## Results for crystals that contain sulfur: minimum optical phonon frequency, volume per atom and Young's modulus

For 9 crystals that contain sulfur, the minimum optical phonon frequency, volume per atom and Young's modulus were computed at the Stillinger-Weber level with LAMMPS 22 Jul 2025. The table gives the results.

```
crystal              min. optical phonon at Γ (cm⁻¹)  volume per atom (Å³)  Young's modulus (GPa)
Hg4TeSe2S (P-42m)                                 59                  28.6                     49
Hg5Se4S (R3m)                                     26                  27.5                     53
Hg6TeSe2S3 (Cm)                                   42                  27.4                     53
Zn2Hg2Te2SeS (Pmm2)                               46                  27.2                     58
Hg3SeS2 (Cm)                                      48                  26.1                     60
Zn2Cd3HgS6 (Cm)                                   67                  23.1                     85
Zn5Cd3Se3S5 (Cm)                                  58                  22.7                     89
Zn5Hg3S8 (P3m1)                                   24                  21.7                     75
Zn3HgS4 (P3m1)                                    45                  21.1                     69
```

The volume per atom and the Young's modulus tend to move in opposite directions. Where the volume per atom is larger, the Young's modulus is mostly lower. Compare Zn2Cd3HgS6 and Zn3HgS4: the volume per atom is 23.1 Å³ for Zn2Cd3HgS6 and 21.1 Å³ for Zn3HgS4, while the Young's modulus is 85 GPa and 69 GPa. Against the tendency, the Young's modulus of Zn2Cd3HgS6 is higher.

The Young's modulus spans from 49 GPa for Hg4TeSe2S to 89 GPa for Zn5Cd3Se3S5. The mean Young's modulus is 75 GPa for the 5 crystals that contain zinc and 54 GPa for the remaining ones.